### Films with (110) faces: mean nearest-neighbour distance and surface energy

Below are 8 films with (110) faces with their mean nearest-neighbour distance and surface energy, calculated with MACE-MPA-0 using MACE.

```
crystal       crystal structure    film  mean nearest-neighbour distance (Å)  surface energy (J/m²)
VN(110)             zinc blende   4.6 Å                                1.830                    1.2
Sc2AlN3(110)             I4/mmm   4.4 Å                                2.046                    0.9
GaP(110)            zinc blende  11.5 Å                                2.357                    0.7
MnFeNi2(110)               Pmmm   8.3 Å                                2.458                    2.0
Al2CoIr(110)             P4/mmm   6.2 Å                                2.492                    2.0
InFeCo2(110)            Heusler   6.2 Å                                2.551                    1.6
Al3Rh(110)               P4/mmm   8.1 Å                                2.609                    1.3
KHg2(110)                  Imma   4.5 Å                                3.344                    0.2
```

The mean nearest-neighbour distance does not follow the surface energy in any clear way.